For 8 crystals that contain cadmium, band gaps were computed. The method was PBEsol, and the program was Elk 10.4.9. The table shows the results. Before these calculations, the structures had been relaxed with r2SCAN. The mean atomic mass is not a calculated result. It follows from the formula.

\begin{tabular}{lrrr}
\hline
crystal & structure & band gap (eV) & mean atomic mass (u) \\
\hline
La2CdRh2 & P4/mbm & 0.000 & 119.21 \\
LiCd2Ge & F-43m & 0.000 & 76.10 \\
CdAs2 & I4\_122 & 0.178 & 87.42 \\
CdHgSnSe3 & P3m1 & 0.264 & 111.44 \\
ZnCdTe2 & I-42d & 0.788 & 108.25 \\
CdS & P6\_3mc & 0.989 & 72.23 \\
Cd2SiSnP4 & I-4 & 1.068 & 61.94 \\
CdCN2 & R-3m & 2.264 & 38.11 \\
\hline
\end{tabular}

Sorted by band gap, the crystals show a mostly falling mean atomic mass. A crystal with a larger band gap usually has a lower mean atomic mass. Compare CdHgSnSe3 and LiCd2Ge. For CdHgSnSe3, the band gap is 0.264 eV, for LiCd2Ge it is 0.000 eV. So the band gap of CdHgSnSe3 is larger. But the mean atomic mass of CdHgSnSe3, 111.44 u, is higher than that of LiCd2Ge, 76.10 u.